Crystals that contain platinum: Young's modulus, maximum zone-centre phonon frequency without LO shift, formation energy and bulk modulus

This table holds calculated Young's modulus, maximum zone-centre phonon frequency without LO shift, formation energy and bulk modulus for 7 crystals that contain platinum. The calculations used MACE-MPA-0 as implemented in MACE.

```
crystal     structure  Young's modulus (GPa)  max. phonon at Γ, no LO shift (cm⁻¹)  formation energy (eV/atom)  bulk modulus (GPa)
TiPtSn2Se8       C2/m                     35                                 203.8                     -0.5134               28.07
Ni3PtGe4           R3                     53                                 197.1                     -0.1982              124.57
InPt2As        Pmn2_1                     92                                 206.5                     -0.4006              133.37
LaFePtGe2       I-4m2                    119                                 203.8                     -0.6857               86.70
FeNi2Pt          C2/m                    210                                 230.5                     -0.0902              199.37
FeNiPt2          Pmmm                    232                                 207.3                     -0.1979              214.37
FeCo2Pt3       P4/mmm                    269                                 236.4                     -0.1273              225.23
```

Where the formation energy is higher, the bulk modulus is usually higher too. TiPtSn2Se8 runs against this: its formation energy is higher than that of LaFePtGe2 (-0.5134 eV/atom against -0.6857 eV/atom), yet its bulk modulus is lower (28.07 GPa against 86.70 GPa). LaFePtGe2 sits at the bottom in formation energy with -0.6857 eV/atom. FeNi2Pt sits at the top with -0.0902 eV/atom.